This table covers 13 crystals that contain rubidium. Their Poisson's ratio, static permittivity and Debye temperature were obtained from calculations with PBE in VASP. Whether all of these crystals can be prepared is not shown by such calculations, and several exist only in theory.

<table>
<tr><th>crystal</th><th>Poisson's ratio</th><th>static relative permittivity</th><th>elastic Debye temperature (K)</th></tr>
<tr><td>RbI (CsCl type)</td><td>0.29</td><td>9.6</td><td>111</td></tr>
<tr><td>RbF (P6_3/mmc)</td><td>0.37</td><td>4.9</td><td>152</td></tr>
<tr><td>Rb8SeS3 (Pm-3m)</td><td>0.29</td><td>6.6</td><td>153</td></tr>
<tr><td>CsRbHfF6 (P3m1)</td><td>0.31</td><td>10.8</td><td>167</td></tr>
<tr><td>RbCl (CsCl type)</td><td>0.28</td><td>9.2</td><td>172</td></tr>
<tr><td>RbH (rock salt)</td><td>0.20</td><td>9.0</td><td>198</td></tr>
<tr><td>RbF (rock salt)</td><td>0.28</td><td>7.2</td><td>220</td></tr>
<tr><td>CsRbCd2F6 (Fm-3m)</td><td>0.31</td><td>13.1</td><td>273</td></tr>
<tr><td>CsRbNa4B2O6 (Pmm2)</td><td>0.31</td><td>7.8</td><td>332</td></tr>
<tr><td>RbLiSO4 (P6_3)</td><td>0.27</td><td>5.6</td><td>335</td></tr>
<tr><td>RbAlGeO4 (P6_3)</td><td>0.27</td><td>6.7</td><td>384</td></tr>
<tr><td>RbTaO3 (P4mm)</td><td>0.20</td><td>167.6</td><td>403</td></tr>
<tr><td>RbMgF3 (cubic perovskite)</td><td>0.24</td><td>6.5</td><td>442</td></tr>
</table>

No consistent trend connects the Poisson's ratio with the static permittivity in this table. RbTaO3 shows the highest static permittivity in the table (167.6), while RbF (P6_3/mmc) shows the lowest static permittivity (4.9).